# The minimum direct gaps of crystals of space group I4/mmm

For this report I calculated the minimum direct gaps of 10 crystals of space group I4/mmm with HSEsol, using VASP, and the results are collected in the table. The crystal structures used here had already been relaxed with r2SCAN. The column with the mean atomic mass only depends on the formula, so it is not a calculated result.

```
crystal	mean atomic mass (u)	minimum direct gap (eV)
Sn4PbTe5	132.00	0.33
Ge3Te2Se	92.01	0.40
YSc2N3	36.81	1.25
Sc2InN3	41.13	1.57
Zr2GeO6	39.01	1.66
YSc2InN4	43.71	1.71
MgPb2SeS2	96.97	1.78
Ca2CdH6	22.07	2.23
Zr2TiO6	36.26	3.03
Ca2ZnH6	16.84	3.11
```

The minimum direct gap ranges from 0.33 eV for Sn4PbTe5 to 3.11 eV for Ca2ZnH6. As far as I can see, the mean atomic mass tends to be lower where the minimum direct gap is larger, with some exceptions. An example that breaks the pattern is MgPb2SeS2 compared with YSc2N3. Its minimum direct gap (1.78 eV) is larger than that of YSc2N3 (1.25 eV), and still its mean atomic mass (96.97 u) is higher than the 36.81 u of YSc2N3.